# Calculated density and band gap for crystals that contain chlorine

Density and band gap of 8 crystals that contain chlorine, from PBEsol calculations in SIESTA. The mean atomic mass is not calculated but taken from the formula.

| crystal | structure | density (g/cm³) | mean atomic mass (u) | band gap (eV) |
|---|---|---|---|---|
| CsRbGe2Cl6 | Pm | 3.25 | 57.63 | 3.5 |
| K2PtCl6 | Fm-3m | 3.59 | 54.00 | 1.5 |
| BaHfCCl | R3m | 7.61 | 90.82 | 0.0 |
| CsNa3Cl4 | Pm-3m | 2.41 | 42.96 | 3.7 |
| NaScNCl | R3m | 3.09 | 29.35 | 3.4 |
| Cs2TiPCl | P-6m2 | 3.54 | 76.02 | 0.0 |
| Ag2BrCl | R-3m | 6.34 | 82.77 | 0.8 |
| Ba2AsCl | R-3m | 4.51 | 96.26 | 1.3 |

On the whole, the larger the band gap, the lower the density. An exception is Ba2AsCl: its band gap is larger than that of Cs2TiPCl (1.3 eV against 0.0 eV), yet its density is higher (4.51 g/cm³ against 3.54 g/cm³).